### Calculated band gaps of crystals that contain magnesium

Using VASP 6.6.1 with HSE12s, we calculated the band gaps of 9 crystals that contain magnesium. The table summarizes the values. Structural relaxation was done in advance with HSE06, and these calculations start from the relaxed structures. No calculation was needed for the mean atomic mass, since it follows from the formula.

| crystal | structure | mean atomic mass (u) | band gap (eV) |
|---|---|---|---|
| LaMgNO | P4/mmm | 48.31 | 1.30 |
| Mg2C | antifluorite | 20.21 | 1.35 |
| Mg3BN3 | P4/mmm | 17.96 | 1.36 |
| MgTe | NiAs type | 75.95 | 1.40 |
| Ba2MgAs2 | Cmc2_1 | 89.76 | 1.44 |
| MgScNO | P4/mmm | 24.82 | 2.23 |
| YMgNO | P4/mmm | 35.80 | 2.34 |
| LuMgNO | P4/mmm | 57.32 | 2.35 |
| MgS | wurtzite | 28.18 | 4.61 |

The mean atomic mass does not follow the band gap in any clear way across this set. Of the crystals in the table, MgS has the largest band gap, at 4.61 eV, and LaMgNO has the smallest, at 1.30 eV. Not all of these crystals are known to be makeable. Some exist only on paper, and calculations of this kind do not settle the question.